### Computed density of states near the Fermi level, maximum shift of a host atom and defect formation energy across carbon interstitials

Table of density of states near the Fermi level, maximum shift of a host atom and defect formation energy, calculated with PBE in VASP 6.6.1, covering 8 carbon interstitials.

```
crystal,crystal structure,defect,DOS within 0.4 eV of the Fermi level (states/eV per atom),max. shift of a host atom (Å),defect formation energy (eV)
Ti4TeS3,P-6m2,"C interstitial, cell of 33 atoms",0.75,0.80,2.522
WN,WC type,"C interstitial, cell of 37 atoms",0.47,0.68,2.595
TiAl2,I4_1/amd,"C interstitial, cell of 25 atoms",0.46,0.10,0.189
ZrAl2,P6_3/mmc,"C interstitial, cell of 37 atoms",0.39,0.31,1.783
Nb2AlC,P6_3/mmc,"C interstitial, cell of 33 atoms",0.38,0.18,0.915
Al3Ag,P4/mmm,"C interstitial, −1% biaxial strain in the (001) plane, cell of 33 atoms",0.31,0.30,1.484
TaWB2,R-3m,"C interstitial, cell of 29 atoms",0.30,0.39,2.178
TaC,rock salt,"C interstitial, cell of 33 atoms",0.30,0.35,5.435
```

Range of defect formation energy: from 0.189 eV for the C interstitial in TiAl2 up to 5.435 eV for the C interstitial in TaC. In crystals whose defect formation energy is higher, the maximum shift of a host atom is mostly larger. Compare the C interstitial in TaC with the C interstitial in Ti4TeS3: the C interstitial in TaC has the higher defect formation energy (5.435 eV against 2.522 eV) but the smaller maximum shift of a host atom (0.35 Å against 0.80 Å). Mean defect formation energy: 1.093 eV for the 4 crystals that contain aluminium, 3.183 eV for the rest. Note on defects: neutral, and energies for atoms swapped with the pure elements.